## Calculated density of states near the Fermi level, mean nearest-neighbour distance and density of crystals of space group P-6m2

The table lists the density of states near the Fermi level, mean nearest-neighbour distance and density of 12 crystals of space group P-6m2, as calculated with LDA in CP2K. The column of mean atomic mass requires no calculation, as it is determined by the formula.

```
crystal    DOS within 0.2 eV of the Fermi level (states/eV per atom)  mean nearest-neighbour distance (Å)  density (g/cm³)  mean atomic mass (u)
Mn2AsP                                                         0.707                                 2.35            6.719                  53.9
VBiTe4                                                         0.621                                 2.91            7.787                 128.4
Ti2P4Se                                                        0.592                                 2.34            3.273                  42.7
V2SiAs2S2                                                      0.570                                 2.35            4.853                  49.1
V2SiP2S2                                                       0.445                                 2.30            3.899                  36.6
CaZnGeBi2                                                      0.409                                 2.76            6.859                 119.2
MgGa5                                                          0.396                                 2.77            5.679                  62.2
Ti4AlGeC2                                                      0.368                                 2.25            5.047                  39.4
Ti4AlSiC2                                                      0.367                                 2.24            4.400                  33.8
Ti4AlSnC2                                                      0.338                                 2.28            5.477                  45.1
Ti4AlPbC2                                                      0.331                                 2.29            6.704                  56.2
Zn2PF                                                          0.106                                 2.30            4.688                  45.2
```

The table shows a tendency for the mean atomic mass to be higher in crystals whose mean nearest-neighbour distance is larger. The tendency does not hold for every pair. For Ti2P4Se, the mean nearest-neighbour distance is larger than for Ti4AlPbC2 (2.34 Å and 2.29 Å), but the mean atomic mass is lower (42.7 u and 56.2 u). For Ti4AlSiC2 2.24 Å, Ti4AlGeC2 2.25 Å, Ti4AlSnC2 2.28 Å, Ti4AlPbC2 2.29 Å, where one element is replaced by the next one down its group, the mean nearest-neighbour distance increases at each step. The densities obtained with LDA are usually slightly too high, because the volumes it gives are slightly smaller than measured.